Table of density of states near the Fermi level, work function and mean nearest-neighbour distance for films with (10-11) faces

Each of the 13 films with (10-11) faces in the table has its density of states near the Fermi level, work function and mean nearest-neighbour distance listed, as calculated with r2SCAN in VASP.

```
crystal	crystal structure	film	DOS within 0.2 eV of the Fermi level (states/eV per atom)	work function (eV)	mean nearest-neighbour distance (Å)
BaSr4(10-11)	R-3m	10.9 Å	1.50	2.4	4.23
CdIr4(10-11)	R-3m	9.5 Å	1.08	4.8	2.65
LaAu2(10-11)	P6/mmm	13.5 Å	0.79	3.2	2.88
Ba2N(10-11)	R-3m	16.8 Å	0.48	2.0	2.67
RhPb(10-11)	P6/mmm	12.1 Å	0.42	4.2	2.67
GeSb2Te2Se2(10-11)	R-3m	3.5 Å	0.40	4.9	2.76
BaSi2(10-11)	P6/mmm	14.5 Å	0.37	3.1	2.70
MoB2(10-11)	P6/mmm	10.2 Å	0.35	4.9	1.90
HfVB4(10-11)	–	8 Å, Hf at the surface	0.30	3.7	1.89
AlAg4(10-11)	R-3m	5.0 Å	0.29	4.3	2.70
TaVB4(10-11)	–	8 Å, Ta at the surface	0.28	4.3	1.88
TiVB4(10-11)	–	8 Å, Ti at the surface	0.27	4.4	1.88
Al(10-11)	R-3m	17.5 Å	0.24	4.2	2.60
```

In most pairs, the crystal with the larger mean nearest-neighbour distance also has the higher density of states near the Fermi level. An exception appears with GeSb2Te2Se2(10-11) (mean nearest-neighbour distance 2.76 Å, density of states near the Fermi level 0.40 states/eV per atom) and CdIr4(10-11) (mean nearest-neighbour distance 2.65 Å, density of states near the Fermi level 1.08 states/eV per atom): the crystal with the larger mean nearest-neighbour distance, GeSb2Te2Se2(10-11), has the lower density of states near the Fermi level. Compare CdIr4(10-11) and Al(10-11). Their mean nearest-neighbour distances are nearly equal (2.65 Å against 2.60 Å), yet the density of states near the Fermi level of CdIr4(10-11) is 1.08 states/eV per atom and that of Al(10-11) is 0.24 states/eV per atom.